### Electron affinity, minimum direct gap and ionisation energy of films that contain germanium

Table lists 11 films that contain germanium with electron affinity, minimum direct gap and ionisation energy, calculated with r2SCAN in the unnamed code.

```
crystal          crystal structure              film  electron affinity (eV)  minimum direct gap (eV)  ionisation energy (eV)
Ge3Sn(10-10)                 P-3m1  14.4 Å, H-capped                     3.9                    0.370                     4.3
GeSnSb2Te5(010)                 Cm            12.4 Å                     4.0                    0.705                     4.6
CaMgGe(110)           half-Heusler            19.2 Å                     2.9                    0.847                     3.7
MgGeN2(11-20)                 P3m1            16.0 Å                     3.8                    0.957                     4.8
SiGe5(010)                    Imm2  18.1 Å, H-capped                     3.5                    1.081                     4.4
SiGe3Sn2(11-20)               P3m1   6.3 Å, H-capped                     3.3                    1.657                     4.8
Ge2SnO6(001)                  C2/c             7.9 Å                     5.9                    1.721                     7.5
MgGeP2(010)                 Pna2_1             8.2 Å                     4.0                    1.814                     5.7
Si3Ge(11-20)                   R3m   3.9 Å, H-capped                     2.8                    2.390                     5.2
SiGe(11-20)                  P-6m2   5.9 Å, H-capped                     3.0                    2.836                     5.2
ThGeO4(001)                 I4_1/a            14.3 Å                     2.5                    4.526                     7.0
```

Range of minimum direct gap: from 0.370 eV for Ge3Sn(10-10) to 4.526 eV for ThGeO4(001). In most rows a higher ionisation energy goes with a larger minimum direct gap. Ge2SnO6(001) vs SiGe(11-20): the ionisation energy of Ge2SnO6(001) is higher (7.5 eV vs 5.2 eV), its minimum direct gap smaller (1.721 eV vs 2.836 eV). Contrary to the trend.